Table: minimum direct gap, layer spacing, mean nearest-neighbour distance and electron affinity of sheets that contain zirconium

This table holds minimum direct gap, layer spacing, mean nearest-neighbour distance and electron affinity of 8 sheets that contain zirconium, each computed with LDA using CP2K.

| crystal | form | minimum direct gap (eV) | layer spacing (Å) | mean nearest-neighbour distance (Å) | electron affinity (eV) |
|---|---|---|---|---|---|
| ZrSe2 | 2 layers | 0.98 | 6.000 | 2.657 | 5.4 |
| ZrS3 | 2 layers | 1.00 | 8.711 | 2.321 | 5.0 |
| ZrS2 | 2 layers | 1.48 | 5.712 | 2.528 | 5.7 |
| ZrBrN | 2 layers | 1.73 | 8.481 | 2.318 | 5.0 |
| ZrNCl | 3 layers | 2.09 | 8.970 | 2.306 | 5.1 |
| Zr3Se2S4 | 2 layers | 0.71 | 5.793 | 2.547 | 5.6 |
| Zr2Se3S | 2 layers | 0.30 | 5.938 | 2.589 | 5.5 |
| ZrTiSn2S8 | 2 layers | 0.70 | 5.619 | 2.439 | 6.0 |

- The minimum direct gap ranges from 0.30 eV for Zr2Se3S to 2.09 eV for ZrNCl.
- In most cases a larger minimum direct gap comes with a smaller mean nearest-neighbour distance.
- The comparison between ZrSe2 and ZrTiSn2S8 breaks the pattern. The minimum direct gap is 0.98 eV for ZrSe2 and 0.70 eV for ZrTiSn2S8, but the mean nearest-neighbour distance of ZrSe2, 2.657 Å, is larger than the 2.439 Å found for ZrTiSn2S8.
- The 5 crystals that contain sulfur have a mean minimum direct gap of 0.84 eV. The others average 1.60 eV.